Here are 13 crystals that contain molybdenum. We calculated their minimum direct gap and effective hole mass with GFN1-xTB, using tblite 0.8.0. Before these runs, the structures had already been relaxed, using PBE+D3(BJ).

| crystal | minimum direct gap (eV) | hole mass (mₑ) |
|---|---|---|
| WMoSe3S (Pmn2_1) | 0.91 | 1.20 |
| WMo3S8 (P-6m2) | 1.02 | 1.00 |
| NbReMo2S8 (Imm2) | 1.03 | 3.16 |
| WMoSe3S (Cm) | 1.49 | 1.41 |
| Mo4Se3S5 (Pm) | 1.51 | 1.71 |
| W3MoSe8 (Imm2) | 1.51 | 1.15 |
| WMo3Se3S5 (Cm) | 1.67 | 1.43 |
| Mo2SeS3 (C2/m) | 1.73 | 1.31 |
| W3MoS8 (Imm2) | 1.78 | 1.01 |
| W3MoSe2S6 (Cm) | 1.87 | 1.29 |
| WMo2Se2S4 (Cm) | 1.90 | 1.26 |
| WMoS4 (C2/m) | 2.09 | 1.06 |
| W2MoSeS5 (Cm) | 2.10 | 1.07 |

For the minimum direct gap, the two ends are W2MoSeS5 at 2.10 eV and WMoSe3S (Pmn2_1) at 0.91 eV. Compare the minimum direct gap with the effective hole mass. There's no clear pattern in this table. Compare WMo3S8 and NbReMo2S8. The minimum direct gap is almost the same, 1.02 eV and 1.03 eV. The effective hole mass isn't: 1.00 mₑ against 3.16 mₑ.